Below are minimum optical phonon frequency and volume per atom of 11 crystals that contain tungsten. We calculated them with MACE at the MACE-MPA-0 level.

```
crystal   structure  min. optical phonon at Γ (cm⁻¹)  volume per atom (Å³)
Hf2TiWC4       C2/m                             84.0                  11.3
NiWGe        P4/nmm                             46.6                  13.4
CoNiWSi6       P3m1                             80.7                  13.9
WMoO6          P4mm                           -108.8                  14.6
TaCuRh3W        R3m                            -91.2                  14.8
TaNiWMo       F-43m                            108.3                  15.2
TiAl2W         Pmmm                             71.5                  15.5
TaAlW         P-6m2                           -121.8                  16.2
ZrHfWC        P-6m2                             11.3                  16.3
NbAlW         P-6m2                           -150.5                  16.6
NbWO5          I4mm                           -302.1                  19.2
```

The largest volume per atom in the table belongs to NbWO5, at 19.2 Å³. The smallest belongs to Hf2TiWC4, at 11.3 Å³. In this table, the volume per atom tends to drop as the minimum optical phonon frequency rises. Compare TaNiWMo (minimum optical phonon frequency 108.3 cm⁻¹, volume per atom 15.2 Å³) with NiWGe (minimum optical phonon frequency 46.6 cm⁻¹, volume per atom 13.4 Å³). Here the crystal with the higher minimum optical phonon frequency has the larger volume per atom. In this table, imaginary phonon frequencies are listed as negative numbers. Any such entry shows that the structure is unstable as given. Whether each of these crystals can be made is an open question here. These calculations do not answer it. Some have never been made.